**Table of Poisson's ratio, mean nearest-neighbour distance, shear modulus and longitudinal speed of sound for crystals of two elements**

The table lists the Poisson's ratio, mean nearest-neighbour distance, shear modulus and longitudinal speed of sound of 13 crystals of two elements. All values were calculated with Tersoff in LAMMPS.

```
crystal    structure  Poisson's ratio  mean nearest-neighbour distance (Å)  shear modulus (GPa)  longitudinal speed of sound (km/s)
SiC7           P-43m             0.12                                1.616               359.11                                15.5
SiC      zinc blende             0.18                                1.888               181.38                                12.0
Si7C           P-43m             0.26                                2.080                70.69                                 9.2
Si11Ge            C2             0.27                                2.356                52.54                                 8.0
Si11Ge3          R3m             0.26                                2.364                53.19                                 7.3
Si9Ge5            Cm             0.24                                2.372                55.15                                 6.8
Si9Ge5           R3m             0.24                                2.378                55.05                                 6.8
Si5Ge3         P-43m             0.24                                2.375                55.52                                 6.8
SiGe           P-3m1             0.23                                2.382                55.52                                 6.4
SiGe            P3m1             0.23                                2.386                56.36                                 6.4
ZnO      zinc blende             0.35                                1.971                47.04                                 6.0
Si3Ge5          Amm2             0.27                                2.397                41.91                                 5.7
GaAs        wurtzite             0.27                                2.448                39.21                                 4.9
```

Of all the crystals, GaAs has the largest mean nearest-neighbour distance. It is 2.448 Å. At the other end stands SiC7, with 1.616 Å. There is a trend. A higher longitudinal speed of sound tends to go with a smaller mean nearest-neighbour distance. Si9Ge5 (Cm) has a higher longitudinal speed of sound than ZnO (6.8 km/s against 6.0 km/s). Yet its mean nearest-neighbour distance is larger: 2.372 Å against 1.971 Å.